Crystals that contain fluorine and their calculated minimum optical phonon frequency, maximum zone-centre phonon frequency without LO shift and volume per atom

For 9 crystals that contain fluorine, the table gives the minimum optical phonon frequency, maximum zone-centre phonon frequency without LO shift and volume per atom as obtained from PET-OMat-S calculations carried out with UPET. The column with the mean atomic mass is taken from the formula of each crystal rather than computed.

| crystal | structure | mean atomic mass (u) | min. optical phonon at Γ (cm⁻¹) | max. phonon at Γ, no LO shift (cm⁻¹) | volume per atom (Å³) |
|---|---|---|---|---|---|
| VCuI2F | P2/m | 77 | −163 | 260.78 | 25.194 |
| VGeN2F2 | Pm | 32 | −60 | 826.07 | 11.562 |
| TaCuBr2F | Pmmm | 85 | −33 | 479.93 | 23.171 |
| ZrNbF6 | Fm-3m | 37 | 27 | 555.48 | 19.239 |
| MnPbPF | P4/nmm | 78 | 31 | 586.91 | 17.341 |
| VWCl2F6 | Fm-3m | 42 | 42 | 722.46 | 15.160 |
| MnCuRh2F12 | P-1 | 35 | 81 | 533.93 | 12.991 |
| FeCuRh2F12 | P-1 | 35 | 100 | 577.64 | 12.643 |
| Li3CoF6 | R-3 | 19 | 112 | 547.52 | 10.246 |

On the whole, the volume per atom is larger where the mean atomic mass is higher. The trend does not hold for TaCuBr2F and VCuI2F. With 85 u, TaCuBr2F has the higher mean atomic mass (against 77 u for VCuI2F), but its volume per atom is smaller: 23.171 Å³ against 25.194 Å³. A negative entry in this table should not be read as a frequency below zero. By convention it marks an imaginary frequency, and an imaginary frequency tells us that the structure is not stable in this form.